In this example, the unnamed code and PBE were used to calculate the band gaps for 9 crystals that contain oxygen, and the results are collected in the table below. Keep in mind that the mean atomic mass needs no calculation of this kind, since the formula already fixes it.

| crystal | structure | mean atomic mass (u) | band gap (eV) |
|---|---|---|---|
| Li2O2 | P6_3/mmc | 11.5 | 2.1 |
| Mg5ZnO6 | P4/mmm | 23.6 | 2.7 |
| MnO2 | CdI2 type | 29.0 | 1.0 |
| Nb3Si2O | P4/mbm | 58.5 | 0.0 |
| Sn2TeO3 | P6mm | 68.8 | 0.7 |
| NaTaO | R-3m | 73.3 | 0.0 |
| Cd3O | Cmmm | 88.3 | 0.0 |
| Ir2O | P6/mmm | 133.5 | 0.0 |
| Hg2O | F-43m | 139.1 | 0.2 |

As a general pattern, the mean atomic mass tends to be lower where the band gap is larger. Some crystals may not follow it. Looking closely, Hg2O and Nb3Si2O do not fit the pattern. The band gap is 0.2 eV for Hg2O and 0.0 eV for Nb3Si2O, while the mean atomic mass is 139.1 u for Hg2O and 58.5 u for Nb3Si2O, so the mean atomic mass of Hg2O is higher.